The following table contains the mean nearest-neighbour distance, work function and density of states near the Fermi level of 10 films that contain tin. None of the values are measured. They were obtained from calculations with LDA in CP2K.

| crystal | crystal structure | film | mean nearest-neighbour distance (Å) | work function (eV) | DOS within 0.2 eV of the Fermi level (states/eV per atom) |
|---|---|---|---|---|---|
| SnSb2(111) | – | 8 Å, Sb at the surface | 3.27 | 4.8 | 0.661 |
| In3Sn2(0001) | – | 14 Å, Sn at the surface | 3.18 | 4.4 | 0.565 |
| InSn2(110) | – | 12 Å, In at the surface | 2.95 | 4.1 | 0.578 |
| CdSnTe2(11-20) | R-3m | 8.7 Å | 2.85 | 4.6 | 0.132 |
| Cu2Sn3(0001) | P6_3/mmc | 6.3 Å | 2.62 | 4.3 | 0.598 |
| Ni3Sn2Bi2(001) | C2/m | 15.6 Å | 2.56 | 4.4 | 0.517 |
| Ni3Sn2Sb2(001) | C2/m | 5.1 Å | 2.48 | 4.5 | 0.582 |
| CdNiGeSn(10-10) | – | 7 Å, Ge at the surface | 2.47 | 4.4 | 0.488 |
| Co2SiSn3(101) | – | 8 Å, Si at the surface | 2.43 | 4.8 | 0.717 |
| Ni3CuSiSn(001) | – | 13 Å, Si at the surface | 2.37 | 4.6 | 0.537 |

No clear connection between the mean nearest-neighbour distance and the work function can be seen among these crystals.